The table lists the degree of spin polarisation near the Fermi level, maximum atomic spin moment and density of states near the Fermi level of 10 crystals of space group P3m1, calculated with LDA in VASP 6.6.1. Structures come from an earlier relaxation with PBE+D3(BJ).

| crystal | degree of spin polarisation (%) | max. spin moment of an atom (μB) | DOS within 0.2 eV of the Fermi level (states/eV per atom) |
|---|---|---|---|
| V2Se3S | 7.32 | 0.22 | 1.00 |
| ZrHfVTe6 | 31.81 | 1.15 | 0.51 |
| VSnSe3S | 49.01 | 1.06 | 0.39 |
| VInTe3 | 92.97 | 1.94 | 0.69 |
| HfVPtTe6 | 50.95 | 1.46 | 0.51 |
| VSnSe2S2 | 65.26 | 1.08 | 0.41 |
| VSnTe4 | 51.71 | 1.46 | 0.79 |
| Ti2VSe4S2 | 5.44 | 0.71 | 0.45 |
| ZrVSe3S | 27.71 | 0.94 | 0.43 |
| VInSe2S2 | 25.19 | 0.62 | 0.73 |

The highest degree of spin polarisation near the Fermi level belongs to VInTe3 at 92.97 %, the lowest degree of spin polarisation near the Fermi level to Ti2VSe4S2 at 5.44 %. A larger maximum atomic spin moment tends to go with a higher degree of spin polarisation near the Fermi level. HfVPtTe6 goes against this: its maximum atomic spin moment is larger than that of VSnSe2S2 (1.46 μB against 1.08 μB), yet its degree of spin polarisation near the Fermi level is lower (50.95 % against 65.26 %). Averaged over the 6 crystals that contain sulfur, the degree of spin polarisation near the Fermi level is 29.99 %. For the others it is 56.86 %.